## Computed transverse speed of sound, longitudinal speed of sound and shear modulus for crystals of space group Imm2

Calculations with PET-OMat-S, carried out in UPET 0.3.1, provide the transverse speed of sound, longitudinal speed of sound and shear modulus of the 9 crystals of space group Imm2 listed below.

| crystal | transverse speed of sound (km/s) | longitudinal speed of sound (km/s) | shear modulus (GPa) |
|---|---|---|---|
| AlGa2P2N | 3.931 | 6.741 | 60.5 |
| TaNbP2 | 3.581 | 6.308 | 111.8 |
| Ta5NbC3N3 | 3.577 | 6.318 | 160.4 |
| VNiPd | 2.741 | 5.536 | 69.2 |
| AlIn2As2P | 2.576 | 4.612 | 30.5 |
| In5As3P2 | 2.369 | 4.214 | 28.3 |
| Zn3TeSeS | 2.298 | 4.240 | 26.1 |
| CrFeTe2 | 2.026 | 3.340 | 29.5 |
| MgHg2S3 | 1.762 | 3.630 | 17.5 |

In general, crystals with a higher shear modulus also have a higher transverse speed of sound, although the relation is not strict. One exception is Ta5NbC3N3, compared with AlGa2P2N. Although the shear modulus of Ta5NbC3N3 is higher (160.4 GPa against 60.5 GPa), its transverse speed of sound (3.577 km/s) is lower than that of AlGa2P2N (3.931 km/s). The highest shear modulus in the table belongs to Ta5NbC3N3 (160.4 GPa). The lowest belongs to MgHg2S3 (17.5 GPa).

Whether all of these crystals can be made is not shown by calculations of this kind. Several may exist only on paper.